We calculated the volume per atom and maximum atomic spin moment of 7 crystals that contain oxygen with r2SCAN+D3(BJ)-ATM, using the unnamed code. The results are shown in the table below.

| crystal | structure | volume per atom (Å³) | max. spin moment of an atom (μB) |
|---|---|---|---|
| Ba2LaRuO6 | P-1 | 15.59 | 1.816 |
| Sr2CaRu3O9 | P4/mmm | 12.00 | 1.145 |
| GaCuO2 | P3m1 | 11.81 | 0.131 |
| Ir3WO8 | Immm | 10.82 | 0.359 |
| Ti3WO8 | Immm | 10.63 | 0.583 |
| VO2 | rutile | 9.67 | 0.886 |
| Mg4VO5 | I4/m | 9.39 | 2.353 |

It is natural to ask whether the maximum atomic spin moment and the volume per atom are linked. For the crystals in this table, there is no clear sign that they are. Among these crystals, the maximum atomic spin moment is largest for Mg4VO5, where it reaches 2.353 μB. It is smallest for GaCuO2, at 0.131 μB.